The following table gives the calculated lattice parameter a and band gap of 7 crystals of space group P3m1 that contain nitrogen. The calculations were carried out with rSCAN in GPAW. The mean atomic mass is included for comparison. It is obtained from the formula rather than from the calculations.

| crystal | a (Å) | band gap (eV) | mean atomic mass (u) |
|---|---|---|---|
| MgCdNF | 3.504 | 0.000 | 42 |
| Al3P2N | 3.610 | 0.575 | 26 |
| In3P2N | 3.958 | 0.000 | 70 |
| B3AsN2 | 2.845 | 0.000 | 23 |
| Ga3P2N | 3.664 | 0.000 | 48 |
| AlBPN | 3.158 | 1.609 | 21 |
| Al2GaInN4 | 3.227 | 1.716 | 37 |

Among the crystals listed, In3P2N has the largest lattice parameter a, at 3.958 Å, whereas the smallest lattice parameter a, 2.845 Å, belongs to B3AsN2. In general, a higher mean atomic mass is accompanied by a larger lattice parameter a, although the relation is not strict. The tendency does not hold for MgCdNF and Al3P2N. Here MgCdNF has the higher mean atomic mass (42 u, against 26 u for Al3P2N), but its lattice parameter a, 3.504 Å, is smaller than the 3.610 Å found for Al3P2N. In the series Al3P2N 3.610 Å, Ga3P2N 3.664 Å, In3P2N 3.958 Å, in which a single element is replaced by the next one down its group, the lattice parameter a rises at each step. When the 4 crystals that contain phosphorus are taken separately, their lattice parameters a average 3.598 Å. The other crystals average 3.192 Å.